## Outward shift of the neighbours, defect formation energy and maximum shift of a host atom of point defects in crystals that contain indium

Each row gives one of 7 point defects in crystals that contain indium, with the outward shift of the neighbours, defect formation energy and maximum shift of a host atom calculated with SevenNet-0 in SevenNet 0.13.0.

| crystal | crystal structure | defect | mean outward shift of neighbours (Å) | defect formation energy (eV) | max. shift of a host atom (Å) |
|---|---|---|---|---|---|
| AlGaIn2N4 | P3m1 | Ga-on-In antisite (site 2 of 2), cell of 32 atoms | -0.141 | -1.2 | 0.2 |
| InB2AsP2 | I-4m2 | B-on-P antisite, cell of 30 atoms | -0.119 | 1.4 | 0.5 |
| AlGaIn2O6 | R3 | Ga-on-In antisite (site 2 of 2), cell of 40 atoms | -0.117 | -0.6 | 0.2 |
| In2Ni3S2 | R-3m | Ni-on-In antisite (6-fold site), cell of 28 atoms | -0.057 | 2.0 | 0.1 |
| LaIn3 | Cu3Au type | In-on-La antisite, cell of 32 atoms | -0.029 | 2.6 | 0.0 |
| Sc4InN3 | P6_3/mmc | Sc-on-In antisite, cell of 48 atoms | 0.018 | 0.4 | 0.0 |
| ScAlIn2O6 | P-6m2 | In-on-Al antisite, cell of 40 atoms | 0.185 | 3.6 | 0.2 |

The In-on-Al antisite in ScAlIn2O6 has the largest outward shift of the neighbours in the table (0.185 Å). The smallest belongs to the Ga-on-In antisite in AlGaIn2N4 (-0.141 Å). As a rule, the defect formation energy is higher where the outward shift of the neighbours is larger, with some exceptions.

One exception is the Sc-on-In antisite in Sc4InN3. It has a larger outward shift of the neighbours than the Ni-on-In antisite in In2Ni3S2, 0.018 Å against -0.057 Å, but a lower defect formation energy, 0.4 eV against 2.0 eV. A near match in outward shift of the neighbours (-0.119 Å for the B-on-P antisite in InB2AsP2, -0.117 Å for the Ga-on-In antisite in AlGaIn2O6) comes with a clear gap in defect formation energy (1.4 eV against -0.6 eV).

Energies are for neutral defects and refer to the pure elements as the source and sink of atoms.